Below: Poisson's ratio, Debye temperature and static permittivity for 11 crystals that contain nitrogen, as calculated with PBEsol in the unnamed code.

| crystal | Poisson's ratio | elastic Debye temperature (K) | static relative permittivity |
|---|---|---|---|
| ZrTi2Zn3N6 (P31m) | 0.3615 | 481.87 | 100.8 |
| ZrSi5N8 (R-3m) | 0.2162 | 1007.32 | 27.0 |
| ZnCdC2N4 (R-3m) | 0.3964 | 340.90 | 16.2 |
| Sr2SiGeN4 (I-4) | 0.2783 | 500.79 | 14.9 |
| ScGaN2 (P3m1) | 0.3305 | 518.31 | 12.3 |
| SiGeSnN4 (Pm) | 0.3066 | 500.65 | 11.3 |
| Al2InN3 (Cmc2_1) | 0.2871 | 614.56 | 10.3 |
| BeAl2SiN4 (I-42m) | 0.2332 | 1013.67 | 9.0 |
| TiGe3N4O2 (P1) | 0.2370 | 462.78 | 8.5 |
| B4PN3 (P-43m) | 0.1471 | 1511.63 | 8.4 |
| SiGeN2O (P2_1) | 0.1879 | 625.73 | 6.9 |

Of the crystals in the table, ZrTi2Zn3N6 had the highest static permittivity (100.8) and SiGeN2O the lowest static permittivity (6.9). The table showed a tendency for the Poisson's ratio to be higher in crystals whose static permittivity was higher. Against this tendency, the Poisson's ratio of ZrSi5N8 (0.2162) was lower than that of SiGeSnN4 (0.3066), even though ZrSi5N8 had the higher static permittivity (27.0 against 11.3).